# Transverse speed of sound, formation energy, Poisson's ratio and minimum optical phonon frequency computed for crystals that contain ruthenium

For this table I ran the unnamed code with PBE on 9 crystals that contain ruthenium and took their transverse speed of sound, formation energy, Poisson's ratio and minimum optical phonon frequency from the output.

| crystal | structure | transverse speed of sound (km/s) | formation energy (eV/atom) | Poisson's ratio | min. optical phonon at Γ (cm⁻¹) |
|---|---|---|---|---|---|
| RuMoN2 | R-3m | 2.9 | 0.367 | 0.390 | -189.06 |
| Sc3Ru2 | P6_3/m | 2.3 | -0.278 | 0.364 | 44.62 |
| Sr2HfRuO6 | C2/m | 3.0 | -2.553 | 0.330 | 49.35 |
| Hf3Ru2 | P6_3/m | 1.6 | -0.209 | 0.397 | 55.80 |
| RuBiO3 | R3c | 2.3 | -0.891 | 0.336 | 73.48 |
| Al6CoNi3Ru2 | Cmmm | 3.7 | -0.659 | 0.276 | 108.58 |
| RhRu3 | P-6m2 | 3.7 | -0.002 | 0.263 | 122.81 |
| TiNbAl2Ru4 | R-3m | 3.4 | -0.705 | 0.299 | 140.07 |
| Ti2MnRu | P4/mmm | 3.4 | -0.524 | 0.303 | 162.11 |

Where the Poisson's ratio is higher, the transverse speed of sound is mostly lower. One case that goes against this is RuMoN2 and RuBiO3: RuMoN2 has the higher Poisson's ratio of the two (0.390 against 0.336), yet its transverse speed of sound of 2.9 km/s is higher than the 2.3 km/s of RuBiO3.

I should explain the minus signs in the phonon table. Each one marks an imaginary frequency, which means the structure would not stay in this form.